## Density of states near the Fermi level and maximum atomic spin moment for films that contain cobalt

Each row is one of 16 films that contain cobalt. The columns hold density of states near the Fermi level and maximum atomic spin moment. The values come from r2SCAN calculations run in the unnamed plane-wave code. Before these calculations, all structures had been relaxed with PBE.

| crystal | crystal structure | film | DOS within 0.2 eV of the Fermi level (states/eV per atom) | max. spin moment of an atom (μB) |
|---|---|---|---|---|
| MnFe3Co(0001) | – | 8 Å, Mn at the surface | 0.6 | 4.0 |
| Mn2CoSi(110) | F-43m | 6.0 Å | 0.6 | 3.6 |
| FeCo(110) | – | 10 Å, Fe at the surface | 0.4 | 3.2 |
| Fe2Co5(100) | – | 8 Å, Fe at the surface | 0.7 | 3.2 |
| Fe3Co(010) | Cmmm | 8.1 Å | 0.7 | 3.0 |
| Fe5Co(010) | Cmmm | 4.0 Å | 1.0 | 3.0 |
| CoPt(110) | P4/mmm | 3.8 Å | 0.9 | 2.3 |
| CoRh(10-10) | R-3m | 6.1 Å | 1.0 | 2.2 |
| CoAu(110) | P4/mmm | 5.9 Å | 0.7 | 2.1 |
| Co2Ni(110) | – | 8 Å, Ni at the surface | 1.0 | 2.0 |
| Co2Cu(110) | – | 8 Å, Cu at the surface | 0.8 | 1.9 |
| Al6Co5Ni5Cu4(110) | – | 10 Å, Cu at the surface | 0.5 | 1.8 |
| Al6Co2Cu4Pt3(001) | – | 13 Å, Co at the surface | 0.3 | 1.6 |
| Co3PdIr3Si3Ge2(100) | – | 14 Å, Pd at the surface | 0.3 | 1.6 |
| Al6CoIr5(010) | Cmmm | 19.1 Å | 0.2 | 1.2 |
| Co3W(0001) | P6_3/mmc | 8.2 Å | 0.9 | 1.1 |

The maximum atomic spin moment ranges from 1.1 μB for Co3W(0001) to 4.0 μB for MnFe3Co(0001). In this table, density of states near the Fermi level and maximum atomic spin moment show no clear relation. For the 5 crystals that contain iron, the maximum atomic spin moment averages 3.3 μB. For all others it averages 1.9 μB.